## Calculated density and maximum zone-centre phonon frequency without LO shift for crystals that contain nitrogen

For 10 crystals that contain nitrogen, the table gives the density and maximum zone-centre phonon frequency without LO shift. These values come from calculations with PBE, carried out in VASP 6.6.1.

| crystal | structure | density (g/cm³) | max. phonon at Γ, no LO shift (cm⁻¹) |
|---|---|---|---|
| TaMoN2 | P-6m2 | 12.048 | 594 |
| ZrHfN2 | P4/nmm | 10.388 | 499 |
| TaInN2F2 | P-4m2 | 8.381 | 578 |
| Nb4CS2N | P-3m1 | 6.981 | 636 |
| YScIn2N4 | C2/m | 6.655 | 560 |
| Ti3NbN4 | P4/mmm | 6.114 | 572 |
| ZnGeN2 | R3m | 5.753 | 741 |
| CdSiSbN | P3m1 | 5.271 | 836 |
| YAl3Ga2N6 | P3m1 | 4.476 | 804 |
| LiNO3 | R3m | 1.816 | 1364 |

The density spans from 1.816 g/cm³ for LiNO3 up to 12.048 g/cm³ for TaMoN2. On the whole, crystals with a higher maximum zone-centre phonon frequency without LO shift have a lower density, though there are exceptions. TaMoN2 does not fit this tendency: its maximum zone-centre phonon frequency without LO shift is higher than that of YScIn2N4 (594 cm⁻¹ against 560 cm⁻¹), yet its density is higher (12.048 g/cm³ against 6.655 g/cm³). We see the same kind of departure with Nb4CS2N and Ti3NbN4. Here the maximum zone-centre phonon frequency without LO shift is higher for Nb4CS2N (636 cm⁻¹) than for Ti3NbN4 (572 cm⁻¹), and still the density of Nb4CS2N is higher, at 6.981 g/cm³ as opposed to 6.114 g/cm³ for Ti3NbN4. With PBE, the volumes usually come out slightly too large, and the densities correspondingly slightly too low.